Listed here are 6 point defects in crystals that contain oxygen with their maximum atomic spin moment, distance to the site's neighbours, maximum gap near the Fermi level and substitution energy, all calculated at the PBE level using Quantum ESPRESSO.

| crystal | crystal structure | defect | max. spin moment of an atom (μB) | mean distance to neighbours (Å) | max. gap near the Fermi level (eV) | substitution energy (eV) |
|---|---|---|---|---|---|---|
| LaNbO4 | I4_1/a | Ba-doped, cell of 24 atoms | 0.08 | 2.70 | 4.13 | 4.4 |
| SiO2 | P4_12_12 | B-doped, cell of 24 atoms | 0.16 | 1.46 | 5.38 | 4.1 |
| GaInO3 | P6_3/mmc | Cd-doped, cell of 30 atoms | 0.17 | 2.17 | 1.16 | 3.7 |
| HfO2 | P4_2/mnm | N-doped, cell of 24 atoms | 0.61 | 2.16 | 2.69 | 5.3 |
| LaCrO3 | R-3c | Co-doped, cell of 30 atoms | 2.22 | 1.96 | 0.55 | 2.8 |
| BaTiO3 | R3m | Fe-doped, cell of 35 atoms | 2.91 | 1.85 | 0.84 | 6.5 |

The maximum atomic spin moment and the substitution energy do not appear to be related here in any clear way.

The energies are for neutral defects, taking the pure elements as the source and sink of atoms.